Using SIESTA with PBEsol, we calculated the formation energy and band gap for 18 crystals that contain gallium. The table shows what came out.

```
crystal	formation energy (eV/atom)	band gap (eV)
Cr6GaPb (Pm-3)	0.345	0.00
KAl2Ga (F-43m)	0.249	0.00
Ga3SbN4 (P-43m)	-0.166	0.00
Ga2Hg3Pt3 (Pmm2)	-0.200	0.00
NaGaTe2 (P4/mmm)	-0.323	0.00
AlGaSbN (Pmc2_1)	-0.326	0.00
AlGa5As4P2 (R3)	-0.357	0.96
Al7GaNi4 (R3m)	-0.387	0.00
Ga2Tl2Te3Se (Cmcm)	-0.397	0.32
Al3Ga3Bi2N4 (Cm)	-0.479	0.00
Li2AlGaTe4 (Pc)	-0.618	1.85
Lu2GaPt8Sb (R3m)	-0.675	0.00
BaLiGaP2 (I-4m2)	-0.860	0.34
Al3Ga2InN6 (Cm)	-1.058	2.17
GaAlN2 (F-43m)	-1.180	2.81
ScGaN2 (I4_1/amd)	-1.295	1.46
GaIn3O6 (R32)	-1.706	1.25
Lu2GaInO6 (P-6m2)	-2.726	1.95
```

On the whole, the formation energy goes down as the band gap goes up: where the band gap is larger, the formation energy tends to be lower. Not every pair fits. AlGa5As4P2 has a band gap of 0.96 eV and Lu2GaPt8Sb one of 0.00 eV, so the band gap of AlGa5As4P2 is larger, but the formation energy of AlGa5As4P2 is higher: -0.357 eV/atom, compared with -0.675 eV/atom for Lu2GaPt8Sb.

If we split the table, the 3 crystals that contain indium come to a mean formation energy of -1.830 eV/atom, compared with -0.445 eV/atom for the others. The formation energy spans from -2.726 eV/atom for Lu2GaInO6 to 0.345 eV/atom for Cr6GaPb.